## Table of mean nearest-neighbour distance, Fermi velocity and density for crystals that contain zirconium

For 7 crystals that contain zirconium, the mean nearest-neighbour distance, Fermi velocity and density were calculated with PBEsol using VASP 6.6.1, and the results are collected below. Calculations of this kind do not show whether all of these crystals can be made. Some of them exist only on paper.

```
crystal   structure  mean nearest-neighbour distance (Å)  mean Fermi velocity (×10⁵ m/s)  density (g/cm³)
LuZrHf2       P-6m2                                3.126                           2.775            11.31
Zr2CuPt      P4/mmm                                2.823                           3.759            10.48
ScZrGaAu      F-43m                                2.907                           1.882             8.84
ZrHfSiN         R3m                                2.365                           5.846             8.64
ZrTiNi2          Pm                                2.560                           2.310             7.20
ZrGeSnC        P3m1                                2.261                           3.554             6.28
ZrSnS2         R-3m                                2.726                           5.487             5.29
```

The density is usually higher where the mean nearest-neighbour distance is larger. The trend does not hold for ZrSnS2 and ZrHfSiN, among others: ZrSnS2 has the larger mean nearest-neighbour distance of the two (2.726 Å against 2.365 Å) but a lower density (5.29 g/cm³ against 8.64 g/cm³). The highest density in the table belongs to LuZrHf2 (11.31 g/cm³), the lowest density to ZrSnS2 (5.29 g/cm³).